# Table of effective hole mass, minimum optical phonon frequency, minimum direct gap and maximum zone-centre phonon frequency without LO shift for crystals that contain aluminium

This entry lists 8 crystals that contain aluminium together with their effective hole mass, minimum optical phonon frequency, minimum direct gap and maximum zone-centre phonon frequency without LO shift, which I obtained from PBE+D3(BJ) calculations in CP2K.

```
crystal     structure  hole mass (mₑ)  min. optical phonon at Γ (cm⁻¹)  minimum direct gap (eV)  max. phonon at Γ, no LO shift (cm⁻¹)
Al4As3P            Cm            0.27                               74                     1.73                                 418.3
Al4As3P         P-43m            0.27                               97                     1.49                                 404.8
Al4As3P         I-42m            0.27                              101                     1.54                                 412.6
Al2GaAs3        I-4m2            0.18                              -77                     1.27                                 389.5
Al3InSbAs3       Ima2            0.20                               43                     0.64                                 364.4
Al4Sb2AsP          Cm            0.22                               56                     0.45                                 414.6
AlGa2InAs4      P-4m2            0.07                             -129                     0.34                                 370.7
Al4Sb3As         Amm2            0.18                               50                     0.51                                 354.4
```

The minimum direct gap ranges from 0.34 eV for AlGa2InAs4 to 1.73 eV for Al4As3P (Cm). As a rule, a larger minimum direct gap goes with a larger effective hole mass in this table.

An exception I find is Al2GaAs3, whose minimum direct gap (1.27 eV) is larger than that of Al4Sb2AsP (0.45 eV) while its effective hole mass (0.18 mₑ) is smaller than that of Al4Sb2AsP (0.22 mₑ). I get a mean minimum direct gap of 0.53 eV for the 3 crystals that contain antimony and 1.27 eV for the remaining ones.

I list imaginary phonon frequencies as negative numbers in the table. Where one appears, the structure is not stable in the form given here. Whether all of these crystals can be made is not something these calculations show. Some of them have only been proposed on paper.